## Films that contain selenium: electron affinity, minimum direct gap, ionisation energy and surface energy

The electron affinity, minimum direct gap, ionisation energy and surface energy below were calculated for 20 films that contain selenium with HSE06, using VASP 6.6.1.

| crystal | crystal structure | film | electron affinity (eV) | minimum direct gap (eV) | ionisation energy (eV) | surface energy (J/m²) |
|---|---|---|---|---|---|---|
| Ag2SnTe2Se(010) | Cmc2_1 | 20.1 Å | 4.504 | 0.9 | 5.39 | 0.100 |
| Ag2SnSeS2(100) | Cmc2_1 | 18.3 Å | 4.314 | 1.6 | 5.89 | 0.118 |
| Cd3Hg2SeS4(100) | I-4m2 | 8.3 Å | 4.291 | 1.8 | 6.12 | 0.288 |
| Pb3TeSe2(110) | P2/m | 11.4 Å | 3.999 | 1.0 | 4.97 | 0.325 |
| Ge2TeSe(11-20) | R3m | 8.2 Å | 3.930 | 1.4 | 5.18 | 0.210 |
| Ag2SiSe3(100) | Cmc2_1 | 12.0 Å | 3.877 | 2.2 | 6.03 | 0.082 |
| Pb2TeSe(010) | C2/m | 17.8 Å | 3.746 | 1.3 | 5.01 | 0.258 |
| CdSn4Se5(100) | I4/m | 9.3 Å | 3.608 | 1.5 | 4.61 | 0.205 |
| ScInSe2(11-20) | R3m | 9.6 Å | 3.559 | 1.4 | 5.00 | 0.467 |
| Ba2HfSe4(100) | I4/mmm | 12.8 Å | 3.484 | 1.7 | 4.89 | 0.395 |
| SnPb4TeSe4(010) | R3m | 8.7 Å | 3.376 | 1.5 | 4.79 | 0.222 |
| MgSn2Pb2Se5(100) | Imm2 | 8.3 Å | 3.233 | 1.6 | 4.74 | 0.270 |
| Zn4BeTe2Se3(100) | Imm2 | 8.1 Å | 3.230 | 2.6 | 5.86 | 0.284 |
| MgSnPbSe3(11-20) | P3m1 | 8.3 Å | 3.225 | 2.2 | 5.17 | 0.193 |
| MgZnSe2(110) | I-42d | 4.1 Å | 3.031 | 3.8 | 6.79 | 0.345 |
| Mg2CdSeS2(100) | Cmc2_1 | 6.2 Å | 3.028 | 3.7 | 6.71 | 0.563 |
| SrAlGaSe4(100) | P4/nbm | 3.8 Å | 2.996 | 3.5 | 6.37 | 0.224 |
| BaAgSeF(100) | P4/nmm | 8.6 Å | 2.178 | 2.1 | 4.24 | 0.552 |
| Sr5TeSe4(001) | I4/m | 12.6 Å | 2.035 | 3.0 | 5.06 | 0.326 |
| La2SeNF(110) | C2/m | 15.1 Å | 1.865 | 3.1 | 4.92 | 0.820 |

Of all entries, MgZnSe2(110) has the largest minimum direct gap (3.8 eV) and Ag2SnTe2Se(010) the smallest (0.9 eV). A larger electron affinity tends to go with a smaller minimum direct gap.

Against this tendency, the electron affinity of Cd3Hg2SeS4(100) exceeds that of ScInSe2(11-20) (4.291 eV against 3.559 eV), while its minimum direct gap is larger: 1.8 eV against 1.4 eV. Averaged over the 4 crystals that contain magnesium, the minimum direct gap is 2.8 eV. Over the remaining crystals it is 1.9 eV.